The table lists the band gaps of 7 crystals that contain chlorine, calculated with LDA in Elk 10.4.9. The crystal structures come from an earlier relaxation with rev-vdW-DF2. We take the mean atomic mass from the formula. It is not a calculation result.

```
crystal,band gap (eV),mean atomic mass (u)
ZnCl2 (CdI2 type),3.85,45.4
ZnCl2 (R-3m),3.84,45.4
CrWP2Cl2 (P-6m2),0.00,61.4
CdSnCl4 (C2/m),2.68,62.2
InCl (Cmcm),1.12,75.1
InAgBrCl (Amm2),0.93,84.5
InAuBrCl (Amm2),0.00,106.8
```

Crystals that contain indium, 3 in all, average 0.68 eV in band gap, against 2.59 eV for the remainder. A larger band gap usually goes with a lower mean atomic mass in this set. InCl and CrWP2Cl2 go the other way. InCl has the larger band gap, 1.12 eV against 0.00 eV, and still its mean atomic mass is higher, 75.1 u against 61.4 u.